Table of band gaps for crystals of space group Pmm2 that contain selenium

Below are 6 crystals of space group Pmm2 that contain selenium. We calculated their band gaps with PBE, using PySCF. We did not relax the structures with the same method. The relaxation was done before, with rev-vdW-DF2. The column with mean atomic mass is not a result of the calculations. It follows directly from the formula.

| crystal | mean atomic mass (u) | band gap (eV) |
|---|---|---|
| Pb4TeSeS2 | 137 | 0.243 |
| Mo3SnSe8 | 87 | 0.000 |
| Ge4TeSeS2 | 70 | 0.316 |
| Cd4TeSeS2 | 90 | 0.000 |
| NbReW2Se8 | 107 | 0.717 |
| Sn4TeSeS2 | 93 | 0.247 |

Down one group, with all else fixed: Ge4TeSeS2 0.316 eV, Sn4TeSeS2 0.247 eV, Pb4TeSeS2 0.243 eV. The band gap decreases at each step. In this table, mean atomic mass and band gap show no clear relation. Whether all of these crystals can be made is not clear from these calculations. Some of them exist only on paper.